Table of density, formation energy and mean nearest-neighbour distance for crystals that contain silicon

This log entry collects the density, formation energy and mean nearest-neighbour distance of 9 crystals that contain silicon, calculated at the PBEsol level in CP2K.

| crystal | structure | density (g/cm³) | formation energy (eV/atom) | mean nearest-neighbour distance (Å) |
|---|---|---|---|---|
| HfSi | Cmmm | 9.99 | -0.553 | 2.70 |
| Ni4SiGe | Pmc2_1 | 8.28 | -0.440 | 2.33 |
| CoNi4Pt2RuSi8 | Cm | 8.09 | -0.596 | 2.32 |
| TaSiGe2 | P3m1 | 6.41 | 0.649 | 2.47 |
| Co2Pd3Si10 | I4/mmm | 5.51 | -0.377 | 2.37 |
| Ti2SiPbO6 | P4mm | 5.26 | -2.349 | 1.93 |
| BaSiO3 | P2_12_12_1 | 4.36 | -3.015 | 1.84 |
| ScInSi2O7 | C2 | 4.17 | -2.740 | 1.73 |
| SrAlSiH | P3m1 | 3.20 | -0.464 | 2.13 |

TaSiGe2 has the highest formation energy of the set, 0.649 eV/atom, while the lowest formation energy is that of BaSiO3, -3.015 eV/atom. Crystals with a higher formation energy tend to have a larger mean nearest-neighbour distance as well, though not in every case. Not every pair follows the tendency. The formation energy of Ni4SiGe is higher than that of HfSi (-0.440 eV/atom versus -0.553 eV/atom), while its mean nearest-neighbour distance of 2.33 Å is smaller than the 2.70 Å of HfSi.